Here we look at 12 crystals with the cubic perovskite structure. For each one, SevenNet-0 calculations in SevenNet gave the density and lattice parameter a shown in the table.

```
crystal  density (g/cm³)  a (Å)
LaTiO3              6.29  3.958
BaSnO3              6.88  4.187
RbCuF3              4.83  4.138
NdCoO3              7.58  3.803
CsNbS3              4.45  4.935
HfGeO3              7.27  4.088
NdIrO3              9.98  4.000
KMnF3               3.24  4.264
CsCdH3              5.06  4.336
LaMnO3              6.55  3.944
CsMnH3              4.65  4.085
RbCdBr3             4.19  5.575
```

The lattice parameter a ranges from 3.803 Å for NdCoO3 up to 5.575 Å for RbCdBr3. Crystals with a higher density mostly have a smaller lattice parameter a. An exception is BaSnO3: its density is higher than that of CsMnH3 (6.88 g/cm³ against 4.65 g/cm³), yet its lattice parameter a is larger (4.187 Å against 4.085 Å). The same happens with HfGeO3 and LaTiO3: the density of HfGeO3 is higher (7.27 g/cm³ against 6.29 g/cm³), but its lattice parameter a of 4.088 Å is larger than the 3.958 Å of LaTiO3. The 6 crystals that contain oxygen have a mean lattice parameter a of 3.997 Å, the others one of 4.556 Å.